### Calculated Debye temperature and maximum zone-centre phonon frequency without LO shift of crystals of space group Cm

Below are 17 crystals of space group Cm. The Debye temperature and maximum zone-centre phonon frequency without LO shift shown for them are PET-OMAD-S results from UPET.

| crystal | elastic Debye temperature (K) | max. phonon at Γ, no LO shift (cm⁻¹) |
|---|---|---|
| In2CdSnSb4 | 191.1 | 181.48 |
| Ga6Sb5As | 245.8 | 234.00 |
| Cu5AuSn4Bi2 | 214.3 | 235.24 |
| Cd5SeS4 | 203.2 | 288.60 |
| Zn3CdS4 | 307.3 | 328.29 |
| In6AsP5 | 280.8 | 328.95 |
| Ga3SbAsP | 311.6 | 345.38 |
| Nb4As3P | 417.6 | 375.90 |
| LuScIn2N4 | 522.5 | 557.08 |
| Al4Ga4P7N | 455.0 | 576.43 |
| WMo2N3 | 645.1 | 632.08 |
| TiWN | 475.4 | 640.56 |
| Y3Al3In2N8 | 563.8 | 663.48 |
| Al2GaPN2 | 635.4 | 668.27 |
| TaWCN | 582.6 | 673.02 |
| Sc3Al2GaN6 | 592.8 | 726.50 |
| Si4Ge3SnC2 | 468.6 | 729.44 |

Now compare the maximum zone-centre phonon frequency without LO shift with the Debye temperature. Crystals whose maximum zone-centre phonon frequency without LO shift is higher mostly have a higher Debye temperature too. This is a tendency, not a strict rule. Not every pair follows this. For Si4Ge3SnC2, the maximum zone-centre phonon frequency without LO shift is 729.44 cm⁻¹, above the 632.08 cm⁻¹ of WMo2N3. But the Debye temperature of Si4Ge3SnC2 is 468.6 K, which is lower than the 645.1 K of WMo2N3. Si4Ge3SnC2 has the highest maximum zone-centre phonon frequency without LO shift here, 729.44 cm⁻¹. In2CdSnSb4 has the lowest, 181.48 cm⁻¹.